# Computed density, effective hole mass and band gap for a set of crystals of space group R-3m that contain chlorine

The following table contains the calculated density, effective hole mass and band gap for 13 crystals of space group R-3m that contain chlorine. All values were obtained with PBEsol in VASP.

```
crystal       density (g/cm³)  hole mass (mₑ)  band gap (eV)
Li2HCl                   1.65            0.74           3.90
K5Br2Cl3                 2.37            1.83           4.51
Li5Cl2F3                 2.40            0.85           4.59
K4TaGaCl12               2.83            2.12           1.42
Ga4Cl7                   3.08            2.61           2.82
Cs2NaGaCl6               3.40            2.04           3.28
Cs4NbGaCl12              3.41            2.87           0.72
Cs4MgAs2Cl12             3.43            1.84           3.09
Cs2LiInCl6               3.64            1.57           3.35
Cs4TaGaCl12              3.65            2.82           1.22
CsICl2                   4.00            1.31           2.19
Sr10As5Br4Cl             4.21            0.54           1.27
Ba2SbCl                  4.71            0.56           0.72
```

Of the crystals in the table, Ba2SbCl had the highest density (4.71 g/cm³) and Li2HCl the lowest density (1.65 g/cm³). The band gap tended to be smaller where the density was higher, with some exceptions. An exception was Cs2LiInCl6, whose density of 3.64 g/cm³ exceeded the 2.83 g/cm³ of K4TaGaCl12, while its band gap of 3.35 eV was larger than the 1.42 eV of K4TaGaCl12. For Cs2LiInCl6 and Cs4TaGaCl12, the density was almost equal, 3.64 g/cm³ versus 3.65 g/cm³, while the band gap was 3.35 eV for Cs2LiInCl6 and 1.22 eV for Cs4TaGaCl12. The mean density was 2.56 g/cm³ among the 3 crystals that contain lithium and 3.51 g/cm³ among those that did not.

Calculations with PBEsol generally underestimate band gaps relative to measurement.